**Calculated maximum shift of a host atom, outward shift of the neighbours and defect formation energy of platinum vacancies**

I calculated the maximum shift of a host atom, outward shift of the neighbours and defect formation energy of 11 platinum vacancies with PBEsol, using VASP 6.6.1, and the values are collected below.

| crystal | crystal structure | defect | max. shift of a host atom (Å) | mean outward shift of neighbours (Å) | defect formation energy (eV) |
|---|---|---|---|---|---|
| Ni3Pt3Sb2 | P-4m2 | Pt vacancy (next to 6 Ni, 2 Pt and 4 Sb), cell of 31 atoms | 0.51 | -0.07 | 0.4 |
| CoNiPtSi6 | P3m1 | Pt vacancy, cell of 35 atoms | 0.30 | -0.22 | 3.0 |
| Cu2Pt | I4/mmm | Pt vacancy, cell of 26 atoms | 0.24 | -0.07 | 1.8 |
| Pt2Sn3 | P6_3/mmc | Pt vacancy, cell of 29 atoms | 0.19 | -0.08 | 0.4 |
| ZrPtSi2 | Pmc2_1 | Pt vacancy, cell of 31 atoms | 0.14 | -0.05 | 2.5 |
| Ga3Pt5 | Cmmm | Pt vacancy (next to 6 Ga and 6 Pt), cell of 31 atoms | 0.13 | -0.05 | 0.4 |
| PtTe2 | CdI2 type | Pt vacancy, cell of 26 atoms | 0.12 | 0.12 | 0.7 |
| PtSn | NiAs type | Pt vacancy, cell of 31 atoms | 0.08 | -0.06 | 0.2 |
| LiMgPtSn | F-43m | Pt vacancy, cell of 31 atoms | 0.07 | -0.03 | 2.5 |
| FeCo2Ni4Pt | P-4m2 | Pt vacancy, cell of 31 atoms | 0.07 | -0.06 | 2.2 |
| AlPt3 | I4/mcm | Pt vacancy (site 1 of 2), cell of 31 atoms | 0.06 | -0.05 | 2.1 |

Broadly, the maximum shift of a host atom falls as the outward shift of the neighbours rises across the table, though not in every case. An exception to this tendency: the Pt vacancy in PtTe2 has an outward shift of the neighbours of 0.12 Å, above the -0.05 Å of the Pt vacancy in AlPt3, but its maximum shift of a host atom (0.12 Å) is larger than that of the Pt vacancy in AlPt3 (0.06 Å).

The Pt vacancy in ZrPtSi2 likewise does not follow the tendency when compared with the Pt vacancy in PtSn. Its outward shift of the neighbours is larger (-0.05 Å versus -0.06 Å), but its maximum shift of a host atom is larger (0.14 Å versus 0.08 Å). Of all entries, the Pt vacancy in PtTe2 shows the largest outward shift of the neighbours, at 0.12 Å, while the smallest outward shift of the neighbours belongs to the Pt vacancy in CoNiPtSi6, at -0.22 Å. The 3 crystals that contain nickel have a mean outward shift of the neighbours of -0.12 Å, the others one of -0.03 Å.